Table of mean nearest-neighbour distance, density and formation energy for crystals of space group Immm

This report covers 11 crystals of space group Immm. Their mean nearest-neighbour distance, density and formation energy were obtained from SevenNet-l3i5 calculations carried out with SevenNet 0.13.0. The mean atomic mass is not a calculated property here. It is taken straight from the composition given by the formula.

```
crystal     mean nearest-neighbour distance (Å)  density (g/cm³)  mean atomic mass (u)  formation energy (eV/atom)
IrRu2                                     2.700           15.450                131.45                        0.00
Cu4Pt                                     2.540           11.838                 89.85                       -0.09
Hf3Mo2N5                                  2.222           11.750                 79.74                       -1.17
Ni2Mo                                     2.558            9.512                 71.11                       -0.11
Cs2CdClF3                                 2.510            4.234                 67.24                       -2.28
Ag3SF2                                    2.446            6.612                 65.61                       -0.68
ZrHf2O6                                   2.200            9.076                 60.47                       -3.40
Sr2CuO3                                   2.151            5.326                 47.80                       -2.09
Zr2NbO6                                   2.199            6.116                 41.26                       -2.91
Zr4GeO10                                  2.167            6.016                 39.83                       -2.80
Co3Ni2Si10                                2.301            4.917                 38.34                       -0.46
```

The density spans the range from 4.234 g/cm³ for Cs2CdClF3 to 15.450 g/cm³ for IrRu2. There is a tendency in the table: a higher mean atomic mass mostly comes with a higher density.

The tendency does not hold for Cs2CdClF3 and Zr2NbO6. The mean atomic mass of Cs2CdClF3 is higher, 67.24 u compared with 41.26 u, but its density, 4.234 g/cm³, is lower than that of Zr2NbO6, 6.116 g/cm³. Cs2CdClF3 loses on density because its atoms take up more room, 26.4 Å³ per atom compared with 11.2 Å³ for Zr2NbO6. Their greater mass does not make up for that.